Computed elastic constant C33, shear modulus and minimum direct gap of selected crystals of space group P3m1

Below are the elastic constant C33, shear modulus and minimum direct gap of 11 crystals of space group P3m1. All values were calculated with rVV10 in the unnamed plane-wave code.

```
crystal    C33 (GPa)  shear modulus (GPa)  minimum direct gap (eV)
PbI2           24.02                  7.7                    1.972
HfZnGe2O5      29.50                 15.3                    0.242
W2MoO6         66.31                 60.9                    1.104
InGe2SbS5      44.07                 19.2                    0.769
PbCl2          17.86                  7.7                    2.807
Ge3I5Br        28.75                  9.6                    1.676
HfSnSeS3       38.16                 20.6                    1.167
HgGeS          24.64                  5.6                    1.246
ZrSnSeS3       38.33                 19.9                    1.093
BaAlSiH        66.98                 38.0                    1.185
CaAlSiH        62.30                 38.2                    1.264
```

Crystals with a higher shear modulus mostly have a higher elastic constant C33 as well. HfSnSeS3 goes against this tendency: its shear modulus is higher than that of InGe2SbS5 (20.6 GPa against 19.2 GPa), yet its elastic constant C33 is lower (38.16 GPa against 44.07 GPa). For the 4 crystals that contain germanium, the mean shear modulus comes to 12.4 GPa. The remaining crystals have a mean of 27.6 GPa.